## Calculated net spin moment per atom and volume per atom of crystals that contain vanadium

Values of net spin moment per atom and volume per atom were computed with PBEsol in the unnamed code for 15 crystals that contain vanadium. They are listed below.

| crystal | net moment per atom (μB) | volume per atom (Å³) |
|---|---|---|
| VCrB4 (Pmma) | 0.158 | 7.56 |
| TiVMnFeO6 (R3) | 0.800 | 9.99 |
| ZrHfV2N4 (Cmmm) | 0.226 | 10.28 |
| MgV2O4 (spinel) | 0.541 | 10.38 |
| Zr3VMo2N6 (P3m1) | 0.025 | 10.68 |
| NbVO4 (P2_1/c) | 0.331 | 10.79 |
| Nb2VWO8 (Cmm2) | 0.193 | 11.05 |
| TiV2MoO8 (Cm) | 0.285 | 11.74 |
| ZrTiV2O8 (Cm) | 0.167 | 12.25 |
| VSnN2F2 (Pm) | 0.166 | 12.31 |
| VNiSi (half-Heusler) | 0.292 | 13.27 |
| LuVCd (I4mm) | 1.119 | 20.58 |
| BaVS3 (P6_3/mmc) | 0.129 | 20.92 |
| V4InAuSe8 (F-43m) | 0.557 | 21.56 |
| CaVAsBr (Pmm2) | 0.750 | 24.04 |

The largest volume per atom in the table is that of CaVAsBr, 24.04 Å³, and the smallest is that of VCrB4, 7.56 Å³. No clear relation between the volume per atom and the net spin moment per atom can be seen in this table.